## The volume per atom and formation energy of crystals that contain holmium

We consider here 8 crystals that contain holmium, whose volume per atom and formation energy were computed with PBE in VASP 6.6.1 and are listed in the table that follows. Unlike the other columns, the mean atomic mass is fixed by the formula alone and was not calculated.

| crystal | volume per atom (Å³) | mean atomic mass (u) | formation energy (eV/atom) |
|---|---|---|---|
| Ho5In4Ni2 (Pbam) | 23.18 | 127.4 | -0.534 |
| HoZn2CoP3 (Amm2) | 17.94 | 63.9 | -0.558 |
| Ho3Ni2B3C3 (P6_3/m) | 13.02 | 61.9 | -0.362 |
| Ho2Co2Ag (P4/mbm) | 18.76 | 111.1 | -0.200 |
| Ho3Cr6NiC2 (Ama2) | 14.53 | 74.1 | 0.061 |
| Ho9V4Ge (P6_3/mmc) | 25.11 | 125.8 | 0.057 |
| HoGaCo5 (Pnma) | 13.43 | 75.6 | -0.206 |
| HoMn6S8 (P1) | 15.91 | 50.1 | -1.017 |

The volume per atom ranges from 13.02 Å³ for Ho3Ni2B3C3 to 25.11 Å³ for Ho9V4Ge. On the whole, crystals with a larger volume per atom also have a higher mean atomic mass, though the tendency is not without exceptions. Compare HoZn2CoP3 with HoGaCo5. With 17.94 Å³ against 13.43 Å³, HoZn2CoP3 has a larger volume per atom, yet its mean atomic mass of 63.9 u is lower than the 75.6 u of HoGaCo5.